**Point defects in crystals that contain zirconium: density of states near the Fermi level and distance to the site's neighbours**

The table below lists the density of states near the Fermi level and distance to the site's neighbours of 8 point defects in crystals that contain zirconium, all calculated with LDA in CP2K.

```
crystal    crystal structure                                              defect  DOS within 0.4 eV of the Fermi level (states/eV per atom)  mean distance to neighbours (Å)
ZrSe3                 P2_1/m                                            12.5% La                                                       0.29                             2.99
Zr4Ge3Sn                P3m1  16.7% Sb, +2.4% biaxial strain in the (0001) plane                                                       0.79                             2.89
ZrTeSe                 P-6m2                          Sb-doped, cell of 24 atoms                                                       0.48                             2.83
Zr2Ni                 I4/mcm     25% Cu, +1.2% biaxial strain in the (001) plane                                                       1.06                             2.70
ZrSnSe2S2                  –                                     16.7% Al, sheet                                                       0.23                             2.52
ZrTi2C              P6_3/mmc                                             12.5% P                                                       0.85                             2.27
ZrTiCN                   R3m                                            14.3% Sn                                                       0.28                             2.23
MgZrCu2C2             P4/mmm                                             12.5% N                                                       0.42                             1.86
```

Looking down the density of states near the Fermi level column, the largest value belongs to Zr2Ni with 25% Cu (1.06 states/eV per atom) and the smallest to ZrSnSe2S2 with 16.7% Al (0.23 states/eV per atom). For this set, the distance to the site's neighbours and the density of states near the Fermi level appear to be unrelated. A mean density of states near the Fermi level of 0.33 states/eV per atom is found for the 3 crystals that contain selenium, and one of 0.68 states/eV per atom for the rest.